### Tabulated band gap, density, formation energy and volume per atom of crystals that contain oxygen

Listed below are 12 crystals that contain oxygen together with their band gap, density, formation energy and volume per atom, as calculated with LDA using VASP 6.6.1.

```
crystal              band gap (eV)  density (g/cm³)  formation energy (eV/atom)  volume per atom (Å³)
Si2SnCO8 (Pmmm)              0.000             5.06                      -1.688                 8.611
HfNb2Pb3O9 (Cmmm)            0.000             9.53                      -2.539                13.122
Lu2TaN3O (Immm)              0.000            10.91                      -1.937                12.803
Mg3Cu5O8 (Pm)                0.000             4.88                      -1.508                11.034
SrO (zinc blende)            2.424             4.15                      -2.904                20.733
LaInO3 (P3m1)                1.626             7.24                      -2.728                13.848
SrCaCuO3 (Imm2)              0.000             5.16                      -2.496                12.832
TaNbCu2O6 (R-3)              0.543             7.72                      -2.311                10.690
GePbO4 (Cmmm)                0.000             8.32                      -1.547                11.434
NaSrSn2O6 (Cmmm)             0.000             5.78                      -2.110                12.749
MgAl2Ga2CdO8 (Imm2)          2.982             5.30                      -2.679                10.252
ThO2 (I4_1/amd)              2.846             7.62                      -4.016                19.176
```

The volume per atom ranges from 8.611 Å³ for Si2SnCO8 to 20.733 Å³ for SrO. The volume per atom and the formation energy tend to move in opposite directions: where the volume per atom is larger, the formation energy is mostly lower. One counterexample is Lu2TaN3O, whose volume per atom of 12.803 Å³ is larger than that of MgAl2Ga2CdO8 (10.252 Å³). Its formation energy of -1.937 eV/atom is nevertheless higher than the -2.679 eV/atom found for MgAl2Ga2CdO8.